# A look at point defects in crystals that contain magnesium through their maximum shift of a host atom, defect formation energy and outward shift of the neighbours

For 8 point defects in crystals that contain magnesium, we calculated the maximum shift of a host atom, defect formation energy and outward shift of the neighbours with MACE-MPA-0, using MACE 0.3.16. The results are collected in the table that follows.

\begin{tabular}{lrrrrr}
\hline
crystal & crystal structure & defect & max. shift of a host atom (Å) & defect formation energy (eV) & mean outward shift of neighbours (Å) \\
\hline
KMgAs & Pmmn & Mg vacancy, −3\% biaxial strain in the (100) plane, cell of 23 atoms & 0.207 & 2.57 & 0.1 \\
MgZnO2 & R3m & Mg vacancy (site 2 of 2), cell of 31 atoms & 0.276 & 6.91 & 0.2 \\
Mg2SiGeN4 & I-4 & Mg vacancy (site 2 of 2), cell of 39 atoms & 0.229 & 5.63 & 0.1 \\
Mg3ZnS4 & Cmmm & Zn vacancy, cell of 31 atoms & 0.129 & 2.68 & 0.1 \\
MgPd & CsCl type & Mg-on-Pd antisite, cell of 32 atoms & 0.105 & 0.04 & 0.1 \\
MgCuSb & I-4m2 & Cu vacancy, −1.5\% biaxial strain in the (001) plane, cell of 23 atoms & 0.257 & 0.04 & -0.1 \\
MgZrCu2C2 & P4/mmm & C vacancy, cell of 23 atoms & 0.075 & -0.30 & -0.1 \\
MgCdSiSnO6 & R3 & Mg vacancy, cell of 69 atoms & 0.248 & 6.15 & 0.1 \\
\hline
\end{tabular}

As a rule of thumb, the defect formation energy follows the maximum shift of a host atom here. A crystal whose maximum shift of a host atom is larger mostly has a defect formation energy that is higher. Compare the Cu vacancy in MgCuSb and the Zn vacancy in Mg3ZnS4: the maximum shift of a host atom is larger for the Cu vacancy in MgCuSb (0.257 Å, against 0.129 Å), while the defect formation energy is lower (0.04 eV, against 2.68 eV). No crystal here exceeds the Mg vacancy in MgZnO2 in maximum shift of a host atom, which reaches 0.276 Å, and none falls below the C vacancy in MgZrCu2C2, at 0.075 Å.